The table lists band gap and effective hole mass for 6 crystals that contain gallium, calculated with WC in GPAW. Before these calculations, all structures had been relaxed with r2SCAN. Mean atomic mass is fixed by the formula and is not a calculated quantity.

| crystal | structure | mean atomic mass (u) | band gap (eV) | hole mass (mₑ) |
|---|---|---|---|---|
| Ga2InAsP2 | I-4m2 | 65.19 | 0.7 | 0.121 |
| Ga3In3AsP5 | P3m1 | 65.29 | 0.5 | 0.127 |
| GaInP2 | P-4m2 | 61.62 | 0.9 | 0.158 |
| Al6GaP7 | Cm | 32.03 | 1.5 | 0.323 |
| LiGaSe2 | Pna2_1 | 58.65 | 2.1 | 0.526 |
| GaAg2BiS4 | I-42m | 77.84 | 0.6 | 0.618 |

Band gap: maximum 2.1 eV (LiGaSe2), minimum 0.5 eV (Ga3In3AsP5). The table shows a tendency toward a smaller band gap in crystals with a higher mean atomic mass.

Compare LiGaSe2 and Al6GaP7: mean atomic mass 58.65 u against 32.03 u, band gap 2.1 eV against 1.5 eV. Here the higher mean atomic mass comes with a band gap that is larger. The mean band gap is 0.7 eV among the 3 crystals that contain indium and 1.4 eV among the others.

Whether each crystal can be synthesized is not established by these calculations, and some are known only on paper.